**Computed ionisation energy, electron affinity and band gap for a set of films with (010) faces**

Listed in the table are the ionisation energy, electron affinity and band gap of 13 films with (010) faces, computed with LDA using the CP2K 2026.2 code. The structures themselves come from an earlier relaxation with PBEsol, not from the method used for the properties.

<table>
<tr><th>crystal</th><th>crystal structure</th><th>film</th><th>ionisation energy (eV)</th><th>electron affinity (eV)</th><th>band gap (eV)</th></tr>
<tr><td>MgSiN2(010)</td><td>Pna2_1</td><td>12.9 Å</td><td>5.9</td><td>2.9</td><td>3.00</td></tr>
<tr><td>ZrTiPb2O6(010)</td><td>Amm2</td><td>8.0 Å</td><td>5.7</td><td>3.2</td><td>2.58</td></tr>
<tr><td>Zn4SeS3(010)</td><td>Cm</td><td>3.8 Å</td><td>6.3</td><td>3.2</td><td>3.09</td></tr>
<tr><td>Si4GeSn(010)</td><td>Imm2</td><td>6.0 Å, H-capped</td><td>4.5</td><td>3.4</td><td>1.12</td></tr>
<tr><td>ScAl2InO6(010)</td><td>P2_1/c</td><td>7.7 Å</td><td>6.6</td><td>4.3</td><td>2.27</td></tr>
<tr><td>Ge3TeSeS(010)</td><td>Cm</td><td>5.9 Å</td><td>4.9</td><td>4.3</td><td>0.58</td></tr>
<tr><td>GaCuSeS(010)</td><td>Cc</td><td>11.5 Å</td><td>5.3</td><td>4.3</td><td>0.99</td></tr>
<tr><td>ZnGeN2(010)</td><td>P2_1/c</td><td>15.9 Å</td><td>6.2</td><td>4.6</td><td>1.63</td></tr>
<tr><td>ZrTiO4(010)</td><td>Pc</td><td>14.9 Å</td><td>7.5</td><td>4.6</td><td>2.88</td></tr>
<tr><td>In3Sb2P(010)</td><td>Imm2</td><td>6.7 Å</td><td>4.9</td><td>4.7</td><td>0.24</td></tr>
<tr><td>Al2In2AsN3(010)</td><td>Cm</td><td>5.3 Å</td><td>5.3</td><td>4.8</td><td>0.50</td></tr>
<tr><td>Al5InAs3P3(010)</td><td>Cm</td><td>6.0 Å</td><td>5.5</td><td>5.2</td><td>0.36</td></tr>
<tr><td>TiO2(010)</td><td>Pbca</td><td>13.8 Å</td><td>8.1</td><td>5.9</td><td>2.20</td></tr>
</table>

As a rule, though not without exceptions, the crystals whose ionisation energy is higher also have a larger band gap. Not every pair follows this pattern. Compare Al5InAs3P3(010) and Si4GeSn(010): Al5InAs3P3(010) has the higher ionisation energy, 5.5 eV to 4.5 eV, and still its band gap, 0.36 eV, is smaller than the 1.12 eV of Si4GeSn(010).

Comparing TiO2(010) with MgSiN2(010) gives another counterexample. The ionisation energy of TiO2(010), at 8.1 eV, is higher than the 5.9 eV of MgSiN2(010), whereas its band gap, at 2.20 eV, is smaller than the 3.00 eV found for MgSiN2(010). The band gap is largest for Zn4SeS3(010) (3.09 eV) and smallest for In3Sb2P(010) (0.24 eV). The ionisation energy of Zn4SeS3(010), 6.3 eV, is close to the 6.2 eV of ZnGeN2(010), but the two crystals are clearly apart in band gap, with 3.09 eV and 1.63 eV. The 4 crystals that contain oxygen have a mean band gap of 2.48 eV, while the rest average 1.28 eV.